We calculated the band gap, volume per atom, density and lattice parameter c for 6 crystals of space group P2_1 that contain selenium using PBEsol in GPAW, and the results are gathered in the table.

```
crystal,band gap (eV),volume per atom (Å³),density (g/cm³),c (Å)
FePdAs2Se2,0.29,16.7,7.78,5.867
In4Se3S,0.43,24.8,6.09,6.040
LiAgSe,0.00,18.2,5.88,6.760
Na3AsSe2S2,0.75,22.8,3.32,7.173
Rb2B2SeS5,1.97,23.4,3.06,7.024
Na3PSe2S2,1.41,22.3,3.00,7.142
```

The largest band gap in the table belongs to Rb2B2SeS5, at 1.97 eV. At the other end, LiAgSe has the smallest band gap, at 0.00 eV. By and large, the band gap and the density move in opposite directions here: where the band gap is larger, the density is usually lower. FePdAs2Se2 runs against this trend. Its band gap is larger than that of LiAgSe (0.29 eV against 0.00 eV), yet its density is higher (7.78 g/cm³ against 5.88 g/cm³). Calculations of this kind do not tell whether all of these crystals can be made, and some of them exist only on paper.